### Computed basal-plane Drude plasma energy, basal-plane product of resistivity and mean free path and formation energy of crystals that contain tantalum

We calculate the basal-plane Drude plasma energy, basal-plane product of resistivity and mean free path and formation energy of 9 crystals that contain tantalum with r2SCAN in the unnamed plane-wave code and collect the values in the table below.

```
crystal   structure  basal-plane Drude plasma energy (eV)  basal-plane product of resistivity and mean free path (×10⁻¹⁶ Ω m²)  formation energy (eV/atom)
TaIr         P4/mmm                                  7.63                                                                  6.3                      -0.644
TaAu         P4/mmm                                  7.52                                                                  6.4                      -0.041
TaRh         P4/mmm                                  7.40                                                                  6.4                      -0.498
TaPt         P4/mmm                                  6.74                                                                  8.4                      -0.689
TaRh         P4/nmm                                  6.25                                                                  6.8                      -0.449
TaPt         P4/nmm                                  5.72                                                                 10.4                      -0.679
TaPd         P4/nmm                                  5.45                                                                 10.0                      -0.376
TaNi         P4/nmm                                  5.23                                                                  9.3                      -0.238
TaNi2Si2     I4/mmm                                  3.77                                                                 14.7                      -0.515
```

Across these crystals, the formation energy does not follow the basal-plane product of resistivity and mean free path in any clear way. TaIr and TaAu match closely in basal-plane product of resistivity and mean free path, 6.3 ×10⁻¹⁶ Ω m² against 6.4 ×10⁻¹⁶ Ω m², but not in formation energy, -0.644 eV/atom against -0.041 eV/atom.